The table lists the volume per atom, elastic constant C12 and elastic constant C44 of 15 crystals that contain calcium, calculated with PET-OMat-S in UPET 0.3.1. The calculations say nothing about whether each of these crystals can be produced. A number of them exist on paper only.

| crystal | structure | volume per atom (Å³) | C12 (GPa) | C44 (GPa) |
|---|---|---|---|---|
| CaPbTe2 | R-3m | 34.4 | 19 | 31.07 |
| CaTe | rock salt | 32.8 | 16 | 18.45 |
| CaHgGeSe3 | P-6 | 32.4 | 28 | 4.49 |
| CaLa4HgSe8 | I-4 | 26.8 | 73 | 18.93 |
| Ca4As2O | I4/mmm | 23.1 | 24 | 39.07 |
| CaPd | CsCl type | 22.2 | 51 | 24.30 |
| CaPt2 | cubic Laves | 19.1 | 98 | 61.58 |
| CaTlF3 | cubic perovskite | 18.4 | 25 | 17.08 |
| CaMnF6 | Fm-3m | 17.3 | 12 | 11.60 |
| CaHfPN | R3m | 16.7 | 73 | 82.62 |
| Ba2Ca2HgPd3O8 | P4/mmm | 16.6 | 72 | 9.13 |
| Ba3CaMn4O12 | P-3m1 | 13.0 | 71 | 49.54 |
| Ca2CrReO6 | Fm-3m | 11.9 | 111 | 56.72 |
| Ca4Mn2Ga2O11 | P4/mmm | 11.7 | 87 | 54.41 |
| CaAl2GeO6 | Fm-3m | 10.5 | 108 | 44.06 |

The highest elastic constant C12 in the table belongs to Ca2CrReO6 (111 GPa). The lowest belongs to CaMnF6 (12 GPa). A higher elastic constant C12 is, for the most part, accompanied by a smaller volume per atom. CaHgGeSe3 and CaMnF6 run against this tendency. The elastic constant C12 of CaHgGeSe3 is higher (28 GPa against 12 GPa), yet its volume per atom is larger (32.4 Å³ against 17.3 Å³). The comparison of CaPt2 with Ba3CaMn4O12 yields a further exception. Of the two, CaPt2 has the higher elastic constant C12, 98 GPa as opposed to 71 GPa. Its volume per atom, however, is larger: 19.1 Å³ for CaPt2 against 13.0 Å³ for Ba3CaMn4O12. CaLa4HgSe8 (elastic constant C12 73 GPa, volume per atom 26.8 Å³) and Ba2Ca2HgPd3O8 (elastic constant C12 72 GPa, volume per atom 16.6 Å³) are nearly matched in the first property and distinct in the second.